### Computed band gap, lattice parameter b, density and volume per atom for a set of crystals of space group Pm

We start with 12 crystals of space group Pm. Their band gap, lattice parameter b, density and volume per atom were calculated with PBEsol+D3(BJ) in SIESTA, and the table shows the results.

| crystal | band gap (eV) | b (Å) | density (g/cm³) | volume per atom (Å³) |
|---|---|---|---|---|
| SiSn5N8 | 0.4 | 3.3367 | 5.8 | 14.91 |
| Zn4SeS3 | 2.1 | 3.7959 | 4.7 | 19.38 |
| In4TeSe2S | 0.4 | 4.0384 | 5.5 | 29.08 |
| MgCd5Te6 | 1.1 | 4.5563 | 5.6 | 33.39 |
| Si3Sn3N8 | 1.3 | 3.1307 | 5.0 | 13.06 |
| SbAs3 | 0.0 | 3.9140 | 6.4 | 22.55 |
| Si5SnN8 | 2.9 | 2.9825 | 3.9 | 11.15 |
| GaIn5Sb3AsP2 | 0.0 | 4.3144 | 5.5 | 28.75 |
| Si2GeSnO8 | 2.0 | 2.8884 | 5.6 | 9.31 |
| Al4Sb2AsP | 0.5 | 4.1291 | 3.8 | 24.83 |
| MgCd2Te3 | 1.4 | 4.5551 | 5.3 | 33.28 |
| Mg5CdTe6 | 2.2 | 4.5442 | 4.2 | 32.95 |

As a rule, though not without exceptions, the crystals whose lattice parameter b is larger also have a larger volume per atom. Not every pair follows this pattern. Compare GaIn5Sb3AsP2 and In4TeSe2S: GaIn5Sb3AsP2 has the larger lattice parameter b, 4.3144 Å to 4.0384 Å, and still its volume per atom, 28.75 Å³, is smaller than the 29.08 Å³ of In4TeSe2S.